### Results for films with (010) faces (work function and density of states near the Fermi level)

For this table I ran GPAW 26.7.0 with PBEsol on 9 films with (010) faces and took their work function and density of states near the Fermi level from the output.

```
crystal	crystal structure	film	work function (eV)	DOS within 0.2 eV of the Fermi level (states/eV per atom)
ZrTiSi2(010)	P2_1/m	3.7 Å	4.06	0.73
NbAl6W(010)	C2/m	5.8 Å	4.43	0.36
Hf2SiSn(010)	P2_1/m	3.9 Å	4.34	0.88
Fe2Co2NiPt(010)	Amm2	3.6 Å	4.86	1.38
WMo2C3(010)	Cm	7.2 Å	4.45	0.45
RhPbBi(010)	Ima2	6.7 Å	3.88	0.43
TiAl2(010)	Pmmn	5.6 Å	4.03	0.97
PdPtGe2(010)	Pmc2_1	12.3 Å	4.77	0.48
ZnNiS4(010)	P2_1/c	5.7 Å	5.10	0.67
```

I can't find any clear relation between work function and density of states near the Fermi level in this table. Of all the crystals here, ZnNiS4(010) has the largest work function, 5.10 eV, and RhPbBi(010) the smallest work function, 3.88 eV.